The table below lists the change in volume per atom, maximum gap near the Fermi level and distance to the site's neighbours of 7 point defects in crystals that contain indium. All values were calculated with PBEsol in SIESTA 5.4.2.

| crystal | crystal structure | defect | change in volume (%) | max. gap near the Fermi level (eV) | mean distance to neighbours (Å) |
|---|---|---|---|---|---|
| AlInAs2 | R3m | 7.14% Sn | 1.608 | 0.21 | 2.69 |
| In2O3 | R-3c | 25% Sn | 2.540 | 0.30 | 2.19 |
| InAlSb2 | R3m | 14.3% Cd, −1% biaxial strain in the (0001) plane | 0.512 | 0.43 | 2.78 |
| Ga3InP4 | P-43m | 25% Si | 1.919 | 0.67 | 2.44 |
| MgIn2S4 | I4_1/amd | Sn-doped, cell of 28 atoms | 0.656 | 0.84 | 2.70 |
| Sc3In2N5 | C2/m | Ti-doped, cell of 30 atoms | -0.944 | 1.22 | 2.17 |
| LiInTl2F6 | Fm-3m | Ge-doped, cell of 40 atoms | -0.100 | 3.64 | 1.85 |

Ge-doped LiInTl2F6 had the largest maximum gap near the Fermi level of all the crystals, 3.64 eV, whereas the maximum gap near the Fermi level of AlInAs2 with 7.14% Sn was the smallest, 0.21 eV. Crystals with a larger change in volume per atom tended to have a smaller maximum gap near the Fermi level. This did not hold for In2O3 with 25% Sn and AlInAs2 with 7.14% Sn. The change in volume per atom of In2O3 with 25% Sn was larger, 2.540 % against 1.608 %, yet its maximum gap near the Fermi level was larger, 0.30 eV against 0.21 eV.